Using GPAW at the r2SCAN+D3(BJ) level, we computed the lattice parameter c and density of states near the Fermi level of 9 crystals of the CdI2 type. The table collects these results.

```json
[
  {"crystal": "CuCl2", "c (Å)": 5.62, "DOS within 0.2 eV of the Fermi level (states/eV per atom)": 1.2},
  {"crystal": "VSe2", "c (Å)": 6.16, "DOS within 0.2 eV of the Fermi level (states/eV per atom)": 0.8},
  {"crystal": "VS2", "c (Å)": 5.78, "DOS within 0.2 eV of the Fermi level (states/eV per atom)": 0.7},
  {"crystal": "TaS2", "c (Å)": 5.90, "DOS within 0.2 eV of the Fermi level (states/eV per atom)": 0.5},
  {"crystal": "SnTe2", "c (Å)": 5.80, "DOS within 0.2 eV of the Fermi level (states/eV per atom)": 0.5},
  {"crystal": "PtTe2", "c (Å)": 5.21, "DOS within 0.2 eV of the Fermi level (states/eV per atom)": 0.4},
  {"crystal": "PdSe2", "c (Å)": 4.87, "DOS within 0.2 eV of the Fermi level (states/eV per atom)": 0.4},
  {"crystal": "TiSe2", "c (Å)": 6.01, "DOS within 0.2 eV of the Fermi level (states/eV per atom)": 0.2},
  {"crystal": "ZrTe2", "c (Å)": 6.68, "DOS within 0.2 eV of the Fermi level (states/eV per atom)": 0.2}
]
```

For these crystals, the lattice parameter c and the density of states near the Fermi level appear to vary independently of each other. The lattice parameter c is largest for ZrTe2, at 6.68 Å, and smallest for PdSe2, at 4.87 Å.